For 11 films with (100) faces, ionisation energy, band gap and electron affinity were calculated with LAK, using VASP. The table gives the results. The crystal structures were relaxed beforehand with PBE.

\begin{tabular}{lrrrrr}
\hline
crystal & crystal structure & film & ionisation energy (eV) & band gap (eV) & electron affinity (eV) \\
\hline
BaSeO4(100) & Pnma & 4.6 Å & 7.40 & 4.70 & 2.700 \\
CaPbO2(100) & Pmma & 9.8 Å & 3.55 & 1.75 & 1.798 \\
ZrO2(100) & P4\_2/nmc & 9.1 Å & 5.39 & 3.38 & 2.010 \\
NbVO5(100) & Pmn2\_1 & 9.3 Å & 7.15 & 2.17 & 4.988 \\
Cd4HgS5(100) & I-4m2 & 6.3 Å & 6.11 & 1.85 & 4.254 \\
CO2(100) & P4\_12\_12 & 8.2 Å & 9.89 & 5.76 & 4.138 \\
TiO2(100) & C2/m & 5.9 Å & 8.31 & 3.77 & 4.534 \\
Ga2In3As5(100) & I-4m2 & 6.4 Å & 5.12 & 0.72 & 4.402 \\
SiO2(100) & Pna2\_1 & 5.1 Å & 8.82 & 6.06 & 2.765 \\
GeO2(100) & rutile & 6.7 Å & 8.93 & 2.83 & 6.104 \\
HfTiO4(100) & P-42\_1m & 9.5 Å & 8.05 & 3.46 & 4.591 \\
\hline
\end{tabular}

The band gap ranges from 0.72 eV for Ga2In3As5(100) to 6.06 eV for SiO2(100). As a rule, where the ionisation energy is higher, the band gap is larger too. The tendency does not always hold. For GeO2(100), the ionisation energy is higher than for BaSeO4(100) (8.93 eV against 7.40 eV), and still its band gap is smaller (2.83 eV against 4.70 eV).